Minimum direct gaps in a set of crystals of space group R3m

In the following table I have gathered the minimum direct gaps of 6 crystals of space group R3m, which were obtained from optB88-vdW calculations carried out in VASP. For the structures, I used geometries that had been relaxed earlier with PBEsol. The mean atomic mass in the table is not a result of the calculations, since it follows directly from the chemical formula.

| crystal | mean atomic mass (u) | minimum direct gap (eV) |
|---|---|---|
| YCuSO | 50.1 | 1.11 |
| SrSnS3 | 60.5 | 0.65 |
| Zn3Cd2S5 | 58.1 | 1.39 |
| B2PN | 16.7 | 1.55 |
| Mg5Zn3O8 | 27.9 | 2.56 |
| ScCuSO | 39.1 | 1.12 |

Crystals with a higher mean atomic mass tend to have a smaller minimum direct gap, although this is a general tendency and not a strict rule. An example that breaks the trend is Zn3Cd2S5, whose mean atomic mass of 58.1 u is higher than the 50.1 u of YCuSO, but whose minimum direct gap of 1.39 eV is larger than the 1.11 eV of YCuSO.